Below are 11 films that contain aluminium. For each, the table gives mean nearest-neighbour distance, electron affinity, minimum direct gap and ionisation energy as calculated with PBEsol in VASP 6.6.1.

| crystal | crystal structure | film | mean nearest-neighbour distance (Å) | electron affinity (eV) | minimum direct gap (eV) | ionisation energy (eV) |
|---|---|---|---|---|---|---|
| GaAlP2(11-20) | R3m | 5.8 Å | 2.34 | 5.18 | 0.426 | 5.564 |
| InAlN2(100) | Pmn2_1 | 8.2 Å | 1.91 | 4.30 | 1.145 | 5.442 |
| AlB3As2P2(010) | Cm | 3.4 Å | 1.96 | 4.19 | 1.318 | 5.512 |
| Al2PN(010) | Cm | 5.2 Å | 1.96 | 3.85 | 1.878 | 5.506 |
| Al4GaSb2P3(11-20) | R3m | 4.1 Å | 2.39 | 3.85 | 1.790 | 5.511 |
| Sc3AlIn2N6(100) | C2/m | 14.3 Å | 2.15 | 3.62 | 0.404 | 4.021 |
| GaAlN2(100) | Pca2_1 | 10.9 Å | 1.85 | 3.56 | 2.268 | 5.734 |
| AlCuTe2(11-20) | P3m1 | 4.2 Å | 2.52 | 3.47 | 1.758 | 5.226 |
| Al2GaN3(010) | Imm2 | 18.7 Å | 1.88 | 3.30 | 2.594 | 5.678 |
| AlB2N3(11-20) | P3m1 | 5.5 Å | 1.50 | 2.57 | 2.741 | 5.314 |
| Al3InO6(0001) | – | 9 Å, In at the surface | 1.84 | 2.52 | 1.996 | 4.519 |

Mean nearest-neighbour distance and minimum direct gap tend to move in opposite directions. Where the mean nearest-neighbour distance is larger, the minimum direct gap is mostly smaller. Al4GaSb2P3(11-20) goes against this: its mean nearest-neighbour distance is larger than that of InAlN2(100) (2.39 Å against 1.91 Å), yet its minimum direct gap is larger (1.790 eV against 1.145 eV). AlCuTe2(11-20) against Sc3AlIn2N6(100) is likewise an exception. Mean nearest-neighbour distance: 2.52 Å for AlCuTe2(11-20), 2.15 Å for Sc3AlIn2N6(100). Minimum direct gap: 1.758 eV for AlCuTe2(11-20), 0.404 eV for Sc3AlIn2N6(100). So AlCuTe2(11-20) has the larger mean nearest-neighbour distance but the larger minimum direct gap.